This page collects calculated band gaps for 15 crystals of three elements. The calculations were carried out in VASP 6.6.1 at the rev-vdW-DF2+U level. All structures had been relaxed beforehand, with PBEsol. Mean atomic masses are taken from the formulas and are not results of the calculations.

| crystal | mean atomic mass (u) | band gap (eV) |
|---|---|---|
| CsMgCl3 (P6_3/mmc) | 52.71 | 5.3 |
| Hf2TiO6 (C222) | 55.65 | 4.4 |
| Hf3TiO8 (I-42m) | 59.28 | 3.7 |
| HfTiO4 (I4_1/a) | 48.39 | 3.5 |
| CsNiCl3 (P6_3/mmc) | 59.59 | 3.0 |
| MgZnO2 (Cm) | 30.42 | 2.4 |
| BaTiO3 (P6_3/mmc) | 46.64 | 1.9 |
| MgZnSe2 (Cm) | 61.91 | 1.9 |
| MgZnTe2 (Cm) | 86.22 | 1.6 |
| MnCdSe2 (Cm) | 81.32 | 1.3 |
| MgCdSe2 (P3m1) | 73.66 | 1.3 |
| CdCoSe2 (Cm) | 82.32 | 1.2 |
| ZnCdSe2 (P3m1) | 83.93 | 0.8 |
| BaReO3 (P6_3/mmc) | 74.31 | 0.0 |
| CsCuCl3 (P6_3/mmc) | 60.56 | 0.0 |

The mean band gap is 3.9 eV for the 3 crystals that contain hafnium and 1.7 eV for all others. Crystals with a larger band gap tend to have a lower mean atomic mass. An exception is found for MgZnTe2 and CsCuCl3: the band gap of MgZnTe2 is larger (1.6 eV against 0.0 eV), yet its mean atomic mass is higher (86.22 u against 60.56 u).